Results for crystals of space group R-3m: density and band gap

We calculated the density and band gap of 8 crystals of space group R-3m with LDA, using CP2K, and collect the results here. The column with the mean atomic mass needs no calculation, since it follows from the formula.

```
crystal     density (g/cm³)  mean atomic mass (u)  band gap (eV)
Sb2Te3                 6.63                   125          0.000
GaCuO2                 6.39                    41          0.915
CdPbS2                 7.25                    96          0.511
K2CaC2O6               2.79                    22          4.318
InCuO2                 6.49                    53          0.325
AlCuO2                 5.29                    31          1.992
CdSnTe2                7.10                   122          0.000
CdSn3Se2S2             6.11                    86          0.000
```

Along AlCuO2 1.992 eV, GaCuO2 0.915 eV, InCuO2 0.325 eV, where one element moves down its group and the rest stays the same, the band gap goes down at every step. In general, crystals with a larger band gap have a lower mean atomic mass, although the relation is only approximate. The trend does not hold for CdPbS2 and InCuO2. With 0.511 eV against 0.325 eV, CdPbS2 has the larger band gap, and still its mean atomic mass, at 96 u, is higher than that of InCuO2, at 53 u. If we split the table, the 4 crystals that contain oxygen come to a mean band gap of 1.887 eV, compared with 0.128 eV for the remaining ones.